Computed maximum atomic spin moment and density of states near the Fermi level for crystals that contain nickel

For 13 crystals that contain nickel, the following table gives the maximum atomic spin moment and density of states near the Fermi level as calculated with r2SCAN in VASP 6.6.1. Before these calculations, all structures were relaxed with PBEsol.

\begin{tabular}{lrr}
\hline
crystal & max. spin moment of an atom (μB) & DOS within 0.2 eV of the Fermi level (states/eV per atom) \\
\hline
Mn2Ni4PdPt (Pmm2) & 3.8 & 0.53 \\
MnGaNi2 (Heusler) & 3.7 & 0.68 \\
Mn2Ni5Pt (Pmmm) & 3.6 & 0.51 \\
MnFeCo2Ni4 (P-4m2) & 3.4 & 0.66 \\
MnFeCo3Ni3 (P4mm) & 3.4 & 0.65 \\
FeCoNi2 (Pmma) & 3.0 & 0.56 \\
Fe3Co2Ni3 (P-4m2) & 2.9 & 0.71 \\
FeCoNi2 (R-3m) & 2.8 & 0.90 \\
Fe2Co2Ni (R3m) & 2.8 & 0.71 \\
Fe3Ni (Cu3Au type) & 2.7 & 0.96 \\
CoNi (CsCl type) & 1.9 & 1.15 \\
CoNiCu (P3m1) & 1.9 & 0.93 \\
Ni3Au (Cu3Au type) & 0.7 & 1.38 \\
\hline
\end{tabular}

The maximum atomic spin moment and the density of states near the Fermi level mostly pull in opposite directions here: a larger maximum atomic spin moment usually comes with a lower density of states near the Fermi level. Not all crystals follow this pattern. The maximum atomic spin moment is larger for MnGaNi2 (3.7 μB) than for FeCoNi2 (Pmma) (3.0 μB), whereas the density of states near the Fermi level of MnGaNi2 (0.68 states/eV per atom) is higher than that of FeCoNi2 (Pmma) (0.56 states/eV per atom). The density of states near the Fermi level ranges from 0.51 states/eV per atom for Mn2Ni5Pt up to 1.38 states/eV per atom for Ni3Au.